Point defects in crystals that contain niobium: density of states near the Fermi level, change in volume per atom and distance to the site's neighbours

The table below lists density of states near the Fermi level, change in volume per atom and distance to the site's neighbours for 7 point defects in crystals that contain niobium, all calculated with HSE06 in the unnamed plane-wave code.

\begin{tabular}{lrrrrr}
\hline
crystal & crystal structure & defect & DOS within 0.4 eV of the Fermi level (states/eV per atom) & change in volume (\%) & mean distance to neighbours (Å) \\
\hline
Nb3Te & Pm-3n & P-doped, cell of 32 atoms & 0.4 & -1.519 & 2.85 \\
Nb & bcc & Pt-doped, cell of 32 atoms & 1.1 & -0.853 & 2.85 \\
Ta2Nb4C3 & Cm & Mo-doped, cell of 27 atoms & 0.3 & -0.771 & 2.15 \\
TaNb3Al12 & P2/m & Ni-doped, cell of 32 atoms & 0.2 & -0.210 & 2.79 \\
Ta2NbW5 & P2/m & 12.5\% Hf & 0.5 & 0.516 & 2.82 \\
NbN & NiAs type & 5.56\% F & 0.2 & 1.125 & 2.30 \\
Nb2C & CdI2 type & Ge-doped, cell of 27 atoms & 0.4 & 3.734 & 2.39 \\
\hline
\end{tabular}

A larger distance to the site's neighbours goes, on the whole, with a higher density of states near the Fermi level. Compared with Ta2NbW5 with 12.5% Hf, P-doped Nb3Te has a larger distance to the site's neighbours, 2.85 Å against 2.82 Å. Even so, its density of states near the Fermi level of 0.4 states/eV per atom is lower than that of Ta2NbW5 with 12.5% Hf, 0.5 states/eV per atom.